# Table of bulk modulus, density and Poisson's ratio for crystals of space group P3m1

Here you will find 6 crystals of space group P3m1, each with its bulk modulus, density and Poisson's ratio as calculated in SevenNet at the SevenNet-0 level.

| crystal | bulk modulus (GPa) | density (g/cm³) | Poisson's ratio |
|---|---|---|---|
| NaAlTe2 | 18 | 3.570 | 0.386 |
| Mg3HgSe2S2 | 47 | 3.946 | 0.353 |
| Mg4Zn3NiO8 | 116 | 4.072 | 0.351 |
| LiNbS2 | 69 | 4.193 | 0.347 |
| NbVCN | 267 | 6.765 | 0.329 |
| Al2Ga3InP6 | 72 | 3.596 | 0.324 |

The bulk modulus ranges from 18 GPa for NaAlTe2 up to 267 GPa for NbVCN. As a rule, the bulk modulus goes down as the Poisson's ratio goes up, though not in every case. Mg4Zn3NiO8 and LiNbS2 go against this: Mg4Zn3NiO8 has a Poisson's ratio of 0.351 and LiNbS2 one of 0.347, but the bulk modulus is 116 GPa for Mg4Zn3NiO8 and 69 GPa for LiNbS2, so that of Mg4Zn3NiO8 is higher.